For 8 point defects in crystals that contain tin, the table lists maximum gap near the Fermi level, distance to the site's neighbours and change in volume per atom. These are calculated values, obtained with r2SCAN+rVV10 in the unnamed plane-wave code.

```
crystal,crystal structure,defect,max. gap near the Fermi level (eV),mean distance to neighbours (Å),change in volume (%)
Ca2SnO4,Pbam,"Ga-doped, cell of 56 atoms",3.5,2.0560,-0.77
SnS2,CdI2 type,"16.7% Ga, +1.6% biaxial strain in the (0001) plane",1.0,2.5012,-5.34
Cu2ZnSnSe4,I-42m,"Cd-doped, cell of 32 atoms",0.3,2.6191,2.88
Ge3SnSe3S,Pm,"Ga-doped, cell of 32 atoms",0.4,2.4631,0.10
SnSb2Te4,R-3m,14.3% Ga,0.3,3.0558,-1.26
SnSb4Se7,P-3m1,"Ge-doped, cell of 48 atoms",0.2,2.8854,-0.31
Ge4SnTe4Se,R3m,"As-doped, cell of 30 atoms",0.4,2.5808,-2.89
TiSn3S8,R-3m,"Nb-doped, cell of 48 atoms",0.7,2.4831,-0.21
```

The distance to the site's neighbours ranges from 2.0560 Å for Ga-doped Ca2SnO4 up to 3.0558 Å for SnSb2Te4 with 14.3% Ga. In most cases a larger maximum gap near the Fermi level goes with a smaller distance to the site's neighbours, although there are exceptions. Take SnS2 with 16.7% Ga and Ga-doped Ge3SnSe3S, which do not fit: the maximum gap near the Fermi level of SnS2 with 16.7% Ga is larger (1.0 eV, against 0.4 eV for Ga-doped Ge3SnSe3S), whilst its distance to the site's neighbours is larger (2.5012 Å, against 2.4631 Å).